Listed below are 9 crystals of three elements with their band gaps. These are calculated values, obtained with LDA in Quantum ESPRESSO. For the structures themselves, I relied on an earlier relaxation with PBE. The mean atomic mass is simply derived from the formula and is not a calculated result.

```
crystal    structure  mean atomic mass (u)  band gap (eV)
TaSiGe        P3_212                 93.89            0.0
GeSn4C3        P-43m                 72.94            0.0
Ta8C3N5         Pmm2                 97.10            0.0
Ta2Co3Ru3       Pmmm                105.24            0.0
Ag2BrCl         P3m1                 82.77            0.8
Y2TeO2        I4/mmm                 67.48            1.0
ZrGe3O8         Amm2                 36.43            1.9
ScTaO4        Cmc2_1                 48.32            3.4
SrMgCl4         R-3m                 42.29            3.5
```

The mean band gap is 2.1 eV for the 3 crystals that contain oxygen, against 0.7 eV for the rest. The band gap and the mean atomic mass tend to move in opposite directions: crystals with a larger band gap mostly show a lower mean atomic mass. An exception can be seen in Ag2BrCl, whose band gap (0.8 eV) is larger than that of GeSn4C3 (0.0 eV), while its mean atomic mass (82.77 u) is higher than that of GeSn4C3 (72.94 u).